Here are 16 crystals of space group C2/m together with their mean nearest-neighbour distance and density. These values are calculated, not measured: the method is SevenNet-0, and the program is SevenNet 0.13.0. Unlike the other columns, the mean atomic mass was not calculated with the method above but worked out from the formula.

<table>
<tr><th>crystal</th><th>mean nearest-neighbour distance (Å)</th><th>mean atomic mass (u)</th><th>density (g/cm³)</th></tr>
<tr><td>NaAgH2F4</td><td>1.4540</td><td>26.11</td><td>3.240</td></tr>
<tr><td>TiO2</td><td>1.8662</td><td>26.62</td><td>3.617</td></tr>
<tr><td>TiV2CrO8</td><td>1.7933</td><td>27.48</td><td>3.665</td></tr>
<tr><td>LiCrO2</td><td>2.0659</td><td>22.73</td><td>4.088</td></tr>
<tr><td>Sc2AlN3</td><td>2.1404</td><td>26.49</td><td>4.162</td></tr>
<tr><td>RbKDy2S4</td><td>2.8920</td><td>72.23</td><td>4.435</td></tr>
<tr><td>Sc6GaN7</td><td>2.2133</td><td>31.25</td><td>4.627</td></tr>
<tr><td>AlGaSe3</td><td>2.4701</td><td>66.72</td><td>4.802</td></tr>
<tr><td>CuCrO2</td><td>1.8961</td><td>36.88</td><td>5.325</td></tr>
<tr><td>ScGaN2</td><td>2.1500</td><td>35.67</td><td>5.517</td></tr>
<tr><td>Ti5SnC6</td><td>2.1703</td><td>35.84</td><td>5.527</td></tr>
<tr><td>Pb6Se5O</td><td>2.8530</td><td>137.84</td><td>7.988</td></tr>
<tr><td>NiCu5</td><td>2.5183</td><td>62.74</td><td>9.025</td></tr>
<tr><td>CoRh</td><td>2.4958</td><td>80.92</td><td>10.684</td></tr>
<tr><td>RhRu</td><td>2.6297</td><td>101.99</td><td>12.006</td></tr>
<tr><td>FePt3</td><td>2.6708</td><td>160.27</td><td>18.284</td></tr>
</table>

Comparing the columns, crystals with a higher mean atomic mass mostly have a higher density as well. A departure from this is found for RbKDy2S4 and ScGaN2. Although the mean atomic mass of RbKDy2S4 is higher (72.23 u versus 35.67 u), its density is lower (4.435 g/cm³ versus 5.517 g/cm³). The reason RbKDy2S4 is less dense than ScGaN2, despite its heavier atoms, is the volume per atom, 27.041 Å³ for RbKDy2S4 against 10.738 Å³ for ScGaN2. As always with such calculations, they do not show whether all of these crystals can be made, and some have only been studied on paper.